Listed here are band gap, density and mean nearest-neighbour distance for 8 crystals that contain iodine. The values were obtained from calculations with GFN1-xTB in tblite 0.8.0. Unlike the other columns, the mean atomic mass follows from the formula alone.

```
crystal          band gap (eV)  density (g/cm³)  mean atomic mass (u)  mean nearest-neighbour distance (Å)
AgI (CsCl type)            0.5              7.2                117.39                                 3.27
Ag2IBr (Imma)              1.6              6.5                105.64                                 2.97
Cu2ICl (Pmc2_1)            2.1              4.8                 72.36                                 2.48
Ag2ICl (P4mm)              2.2              6.1                 94.52                                 2.78
Cu3I2Br (Cm)               2.4              5.2                 87.39                                 2.61
Cd2CuAg3I8 (C2)            2.7              5.3                116.23                                 2.77
CdCuAgI4 (I-4)             2.7              5.3                113.06                                 2.72
LiAg3I4 (P-43m)            2.9              5.0                104.77                                 2.77
```

Crystals with a larger mean nearest-neighbour distance mostly have a higher density as well. An exception is seen for LiAg3I4 and CdCuAgI4: LiAg3I4 has the larger mean nearest-neighbour distance of the two (2.77 Å against 2.72 Å), yet its density is lower (5.0 g/cm³ against 5.3 g/cm³). The mean density is 5.2 g/cm³ for the 4 crystals that contain copper and 6.2 g/cm³ for all others. The density is highest for AgI and lowest for Cu2ICl, with values of 7.2 g/cm³ and 4.8 g/cm³ respectively.